### Table of effective hole mass, effective electron mass, minimum direct gap and volume per atom for crystals that contain tellurium

VASP 6.6.1 calculations at the SG4 level provide the effective hole mass, effective electron mass, minimum direct gap and volume per atom listed here for 9 crystals that contain tellurium.

| crystal | structure | hole mass (mₑ) | electron mass (mₑ) | minimum direct gap (eV) | volume per atom (Å³) |
|---|---|---|---|---|---|
| Bi2TeO6 | Cmce | 2.698 | 0.5 | 1.373 | 13.377 |
| LiAl2AgTe4 | I-4 | 0.370 | 0.2 | 1.825 | 29.474 |
| NaAl2AgTe4 | I-4 | 0.368 | 0.1 | 1.467 | 31.644 |
| AlAgTe2 | P-4m2 | 0.205 | 0.1 | 0.610 | 29.793 |
| MgZnCd2Te4 | Amm2 | 0.212 | 0.1 | 1.016 | 32.338 |
| ZnTe | zinc blende | 0.188 | 0.1 | 1.301 | 27.861 |
| MgCd4Te5 | R3m | 0.205 | 0.1 | 0.931 | 34.034 |
| Zn2GaAgTe4 | I-42m | 0.176 | 0.1 | 0.790 | 28.769 |
| ZnTe | P6_422 | 0.117 | 0.1 | 0.523 | 24.943 |

Crystals with a larger minimum direct gap mostly have a larger effective hole mass as well. ZnTe (zinc blende) and AlAgTe2 go against this tendency. The minimum direct gap of ZnTe (zinc blende) is larger (1.301 eV against 0.610 eV), but its effective hole mass is smaller (0.188 mₑ against 0.205 mₑ). With 1.825 eV, LiAl2AgTe4 has the largest minimum direct gap listed, while ZnTe (P6_422) has the smallest at 0.523 eV.